## Density of states near the Fermi level, distance to the site's neighbours and change in volume per atom of point defects in crystals that contain tantalum, as calculated

What you see in the table are the density of states near the Fermi level, distance to the site's neighbours and change in volume per atom of 9 point defects in crystals that contain tantalum, calculated with PBEsol using VASP 6.6.1.

<table>
<tr><th>crystal</th><th>crystal structure</th><th>defect</th><th>DOS within 0.4 eV of the Fermi level (states/eV per atom)</th><th>mean distance to neighbours (Å)</th><th>change in volume (%)</th></tr>
<tr><td>YTaSi2</td><td>Pmc2_1</td><td>12.5% Hf</td><td>0.3</td><td>2.803</td><td>0.85</td></tr>
<tr><td>Ta</td><td>bcc</td><td>V-doped, cell of 32 atoms</td><td>1.3</td><td>2.786</td><td>-0.74</td></tr>
<tr><td>TaNbP2</td><td>Pmm2</td><td>W-doped, cell of 32 atoms</td><td>0.2</td><td>2.491</td><td>-0.56</td></tr>
<tr><td>TaNbCN</td><td>P-6</td><td>11.1% P</td><td>0.3</td><td>2.390</td><td>2.31</td></tr>
<tr><td>TaNb3C4</td><td>C2/m</td><td>6.25% H</td><td>0.4</td><td>2.295</td><td>-0.28</td></tr>
<tr><td>Ta8N5</td><td>P4/mmm</td><td>12.5% Sb</td><td>0.5</td><td>2.241</td><td>3.95</td></tr>
<tr><td>ZrTa2C3</td><td>P-3m1</td><td>Mn-doped, cell of 24 atoms</td><td>0.3</td><td>2.220</td><td>-2.26</td></tr>
<tr><td>HfTa2C3</td><td>I4/mmm</td><td>Mn-doped, cell of 30 atoms</td><td>0.3</td><td>2.183</td><td>-2.04</td></tr>
<tr><td>TaVC2</td><td>P4/mmm</td><td>B-doped, cell of 32 atoms</td><td>0.5</td><td>2.174</td><td>0.53</td></tr>
</table>

The change in volume per atom spans from -2.26 % for Mn-doped ZrTa2C3 up to 3.95 % for Ta8N5 with 12.5% Sb. The density of states near the Fermi level and the change in volume per atom seem unrelated for these crystals, at least in any way the table makes clear.